## Crystals of space group Fm-3m, calculated density, shortest interatomic distance and band gap

Calculated values (PBE, the unnamed code) of the density, shortest interatomic distance and band gap are listed for 8 crystals of space group Fm-3m. The mean atomic mass follows directly from the formula and was not calculated.

| crystal | density (g/cm³) | mean atomic mass (u) | shortest distance (Å) | band gap (eV) |
|---|---|---|---|---|
| WTe2 | 9.9 | 146.35 | 2.88 | 0.0 |
| WGe2 | 9.5 | 109.70 | 2.65 | 0.0 |
| Al2Pt | 7.9 | 83.01 | 2.58 | 0.0 |
| Al2Au | 7.5 | 83.64 | 2.62 | 0.0 |
| Mg2OsH6 | 5.5 | 27.21 | 1.70 | 3.3 |
| Cs2AgBiF6 | 5.3 | 69.67 | 2.28 | 2.8 |
| Be2C | 2.5 | 10.01 | 1.87 | 1.2 |
| Mg2Si | 2.0 | 25.56 | 2.76 | 0.2 |

Band gap and mean atomic mass mostly run opposite: a larger band gap usually means a lower mean atomic mass. An exception: the band gap of Mg2OsH6 is larger than that of Be2C (3.3 eV against 1.2 eV), but its mean atomic mass is higher (27.21 u against 10.01 u). A further counterexample is Cs2AgBiF6 compared with Mg2Si. Its band gap is larger (2.8 eV against 0.2 eV), and its mean atomic mass is nevertheless higher (69.67 u against 25.56 u). As a rule, PBE slightly overestimates volumes and therefore slightly underestimates densities.